**Exercise: density of states near the Fermi level and work function for a set of films that contain nitrogen**

Consider the following 8 films that contain nitrogen. Their density of states near the Fermi level and work function were calculated using the unnamed code at the HSE06 level, and the results are given in the table. It should be borne in mind that the atomic positions and cell shapes come from a prior relaxation with r2SCAN.

<table>
<tr><th>crystal</th><th>crystal structure</th><th>film</th><th>DOS within 0.2 eV of the Fermi level (states/eV per atom)</th><th>work function (eV)</th></tr>
<tr><td>HfN(10-10)</td><td>NiAs type</td><td>10.8 Å</td><td>0.304</td><td>3.9</td></tr>
<tr><td>HfTiNbN3(11-20)</td><td>P3m1</td><td>4.6 Å</td><td>0.335</td><td>3.4</td></tr>
<tr><td>VMoN2(11-20)</td><td>P-6m2</td><td>5.6 Å</td><td>0.388</td><td>4.7</td></tr>
<tr><td>Hf2NbVN4(010)</td><td>Cm</td><td>7.8 Å</td><td>0.237</td><td>3.5</td></tr>
<tr><td>Hf2Ti2C3N(11-20)</td><td>R-3m</td><td>6.3 Å</td><td>0.296</td><td>3.0</td></tr>
<tr><td>Hf2TiN3(100)</td><td>P2_1/m</td><td>10.8 Å</td><td>0.284</td><td>4.0</td></tr>
<tr><td>ThN(001)</td><td>rock salt</td><td>15.4 Å</td><td>0.353</td><td>2.2</td></tr>
<tr><td>Ta2CN(110)</td><td>Cmc2_1</td><td>12.4 Å</td><td>0.328</td><td>2.9</td></tr>
</table>

Knowing the density of states near the Fermi level of a crystal in this table tells us little about its work function. Taking the 5 crystals that contain hafnium on their own, we find a mean density of states near the Fermi level of 0.291 states/eV per atom. For the remainder the mean is 0.356 states/eV per atom.